Computed volume per atom, density of states near the Fermi level and density for crystals that contain zinc

The table below lists the volume per atom, density of states near the Fermi level and density of 7 crystals that contain zinc, all of which were calculated with r2SCAN in the unnamed code.

| crystal | structure | volume per atom (Å³) | DOS within 0.2 eV of the Fermi level (states/eV per atom) | density (g/cm³) |
|---|---|---|---|---|
| Mg2ZnHgSe4 | P4mm | 22.41 | 0.10 | 5.839 |
| Zn3Ru | I4/mmm | 13.44 | 0.44 | 9.180 |
| MgZn2 | cubic Laves | 16.05 | 0.22 | 5.348 |
| Li3Zn2 | R-3m | 14.94 | 0.32 | 3.370 |
| LaZnNiSi | Cmmm | 18.85 | 0.72 | 6.409 |
| Zn3Pt | P-6m2 | 14.48 | 0.34 | 11.212 |
| ZnGa2 | fluorite | 17.93 | 0.32 | 6.324 |

On the whole, the density of states near the Fermi level is higher where the density is higher, even if not every pair of crystals follows this pattern. One pair that departs from this trend is Mg2ZnHgSe4 and Li3Zn2. Although the density of Mg2ZnHgSe4 is higher (5.839 g/cm³ compared with 3.370 g/cm³), its density of states near the Fermi level of 0.10 states/eV per atom is lower than the 0.32 states/eV per atom found for Li3Zn2. The same kind of deviation also occurs for Zn3Pt relative to LaZnNiSi, where a higher density (11.212 g/cm³ versus 6.409 g/cm³) is accompanied by a density of states near the Fermi level that is lower (0.34 states/eV per atom versus 0.72 states/eV per atom). Although the density is almost identical for LaZnNiSi (6.409 g/cm³) and ZnGa2 (6.324 g/cm³), their density of states near the Fermi level differs markedly, at 0.72 states/eV per atom against 0.32 states/eV per atom. Of all the crystals listed, LaZnNiSi shows the highest density of states near the Fermi level (0.72 states/eV per atom) and Mg2ZnHgSe4 the lowest (0.10 states/eV per atom).